For 12 crystals that contain bismuth, the table gives the elastic constant C11, longitudinal speed of sound and bulk modulus as calculated with r2SCAN in the unnamed code.

| crystal | structure | C11 (GPa) | longitudinal speed of sound (km/s) | bulk modulus (GPa) |
|---|---|---|---|---|
| RbMgBi | P4/nmm | 48.54 | 2.75 | 20.1 |
| Ga3BiAs2 | I-4m2 | 114.21 | 4.19 | 59.4 |
| Al3BiO6 | R3 | 377.67 | 7.17 | 196.0 |
| AlGaBi2 | P3m1 | 80.28 | 3.40 | 43.6 |
| MgSn2Bi2 | R-3m | 77.41 | 3.06 | 41.1 |
| Li2MgBi | P4/mmm | 87.62 | 3.82 | 33.0 |
| Cs2InBiBr6 | Fm-3m | 40.10 | 2.44 | 16.3 |
| IrBi3 | Im-3 | 166.61 | 3.53 | 85.3 |
| Nb3Bi | Pm-3n | 307.55 | 5.00 | 167.9 |
| KMgBi | P4/nmm | 53.17 | 3.04 | 22.3 |
| NaBiO3 | R3c | 196.83 | 5.23 | 108.5 |
| YBi | rock salt | 138.05 | 3.68 | 58.2 |

Al3BiO6 has the highest longitudinal speed of sound in the table (7.17 km/s), and Cs2InBiBr6 has the lowest longitudinal speed of sound (2.44 km/s). Where the longitudinal speed of sound is higher, the elastic constant C11 is mostly higher as well. Ga3BiAs2 runs against this tendency: its longitudinal speed of sound is higher than that of IrBi3 (4.19 km/s vs. 3.53 km/s), but its elastic constant C11 is lower (114.21 GPa vs. 166.61 GPa). For the 4 crystals that contain magnesium, the mean longitudinal speed of sound is 3.17 km/s, compared with 4.33 km/s for the rest.